Listed below are 8 crystals of space group R3m together with their elastic constant C44 and effective hole mass. Each value comes from a calculation with optB88-vdW in SIESTA.

\begin{tabular}{lrr}
\hline
crystal & C44 (GPa) & hole mass (mₑ) \\
\hline
GaInS2 & 10.22 & 0.25 \\
ZnSe & 24.30 & 0.25 \\
Al2SeS & 7.76 & 0.50 \\
GaBAsP & 59.31 & 0.21 \\
GaBN2 & 126.84 & 0.57 \\
ZnTe & 19.35 & 0.22 \\
InBSbP & 33.88 & 0.12 \\
Zn4TeSe3 & 17.44 & 0.23 \\
\hline
\end{tabular}

Of the crystals in the table, GaBN2 has the highest elastic constant C44, at 126.84 GPa, and Al2SeS has the lowest, at 7.76 GPa. The effective hole mass does not follow the elastic constant C44 in any clear way across this set.